Young's modulus, elastic constant C13 and minimum optical phonon frequency of crystals that contain barium

Listed below are 11 crystals that contain barium together with their Young's modulus, elastic constant C13 and minimum optical phonon frequency. The values come from MACE-MPA-0 calculations performed in MACE. Unlike the other columns, the mean atomic mass is obtained from the formula rather than from the calculations.

```
crystal,Young's modulus (GPa),C13 (GPa),min. optical phonon at Γ (cm⁻¹),mean atomic mass (u)
BaCaMg2O4 (P4/mmm),96,23.9,-170.89,36.3
BaSrGe2O6 (P4/mmm),265,108.2,117.52,46.6
BaEuTi2O6 (P4/mmm),243,109.8,-96.12,48.1
Ba2ZrGeO6 (P4/mmm),226,89.7,-218.05,53.5
Ba2CaSn3O9 (P4/mmm),203,77.0,-126.27,54.3
Ba4Zr3SnO12 (P4/mmm),211,80.2,55.94,56.7
Ba3Nb2SnO9 (P4/mmm),187,72.4,62.28,57.4
Ba3ZrPb2O9 (P-3m1),160,79.5,-94.58,70.8
Ba3Hf2TaO9 (P4/mmm),224,89.3,64.60,72.9
Ba3CaAs2O (P4/mmm),29,13.9,-103.48,88.3
BaHfS2 (R3m),20,40.6,40.43,95.0
```

Taken as a whole, the entries with a higher Young's modulus also show a higher elastic constant C13 in most cases. One departure concerns BaCaMg2O4 and BaHfS2. The Young's modulus is 96 GPa for BaCaMg2O4 and 20 GPa for BaHfS2, while the elastic constant C13 is 23.9 GPa and 40.6 GPa respectively, so the elastic constant C13 of BaCaMg2O4 is lower despite the higher Young's modulus. The highest elastic constant C13 in the table belongs to BaEuTi2O6 (109.8 GPa), and the lowest to Ba3CaAs2O (13.9 GPa). Averaged over the 3 crystals that contain calcium, the elastic constant C13 is 38.3 GPa. The remaining crystals average 83.7 GPa. In the table of phonon frequencies, negative values denote imaginary frequencies. Where these appear, the structure is not stable in the form given.